Calculations with r2SCAN+rVV10 in VASP 6.6.1 were performed for 7 films with (001) faces, and the resulting electron affinity, band gap and ionisation energy are collected in the table below. Prior to these calculations, all structures were relaxed with PBEsol.

```
crystal	crystal structure	film	electron affinity (eV)	band gap (eV)	ionisation energy (eV)
LuNbO4(001)	P2/c	10.4 Å	3.815	3.8	7.59
TiGe2O6(001)	C2	5.8 Å	4.495	3.0	7.49
Al2Ge2O7(001)	C2/c	4.6 Å	3.032	3.9	6.96
SrZrO3(001)	Pnma	11.5 Å	1.784	4.3	6.07
LaTaO4(001)	P2_1/c	11.5 Å	1.575	4.3	5.92
TaSeN(001)	P2_1/c	5.6 Å	5.337	0.5	5.86
Ge(001)	diamond	7.1 Å, H-capped	3.285	1.8	5.11
```

For most entries, a larger band gap is accompanied by a smaller electron affinity. LuNbO4(001) and Ge(001) run against this tendency. Although LuNbO4(001) has the larger band gap (3.8 eV, compared with 1.8 eV for Ge(001)), its electron affinity of 3.815 eV is larger than the 3.285 eV of Ge(001).